### Calculated elastic constant C13, Debye temperature and estimated Vickers hardness of crystals that contain indium

This table covers 10 crystals that contain indium. The elastic constant C13, Debye temperature and estimated Vickers hardness shown for each were calculated with PBEsol, with the unnamed code as the code.

<table>
<tr><th>crystal</th><th>structure</th><th>C13 (GPa)</th><th>elastic Debye temperature (K)</th><th>estimated Vickers hardness (GPa)</th></tr>
<tr><td>In3AsP2</td><td>I-4m2</td><td>49</td><td>272.33</td><td>4.54</td></tr>
<tr><td>Ga2In5As7</td><td>R3m</td><td>33</td><td>252.46</td><td>4.29</td></tr>
<tr><td>In3AsN2</td><td>I-4m2</td><td>86</td><td>256.21</td><td>4.08</td></tr>
<tr><td>GaIn6P7</td><td>R3</td><td>39</td><td>309.11</td><td>5.21</td></tr>
<tr><td>AlInAsP</td><td>P3m1</td><td>37</td><td>322.57</td><td>5.08</td></tr>
<tr><td>GaIn6As7</td><td>R3</td><td>33</td><td>246.31</td><td>4.19</td></tr>
<tr><td>GaIn5P6</td><td>P3m1</td><td>37</td><td>306.57</td><td>5.09</td></tr>
<tr><td>In6BSb7</td><td>R3</td><td>28</td><td>207.16</td><td>3.42</td></tr>
<tr><td>GaIn6Sb7</td><td>R3</td><td>25</td><td>200.19</td><td>3.25</td></tr>
<tr><td>AlInSbAs</td><td>P3m1</td><td>28</td><td>251.55</td><td>3.98</td></tr>
</table>

Crystals with a higher Debye temperature tend to have a higher estimated Vickers hardness as well, though not in every case. For In3AsN2 against Ga2In5As7 it works the other way: the higher Debye temperature belongs to In3AsN2 (256.21 K against 252.46 K), but the estimated Vickers hardness of In3AsN2 is lower (4.08 GPa against 4.29 GPa).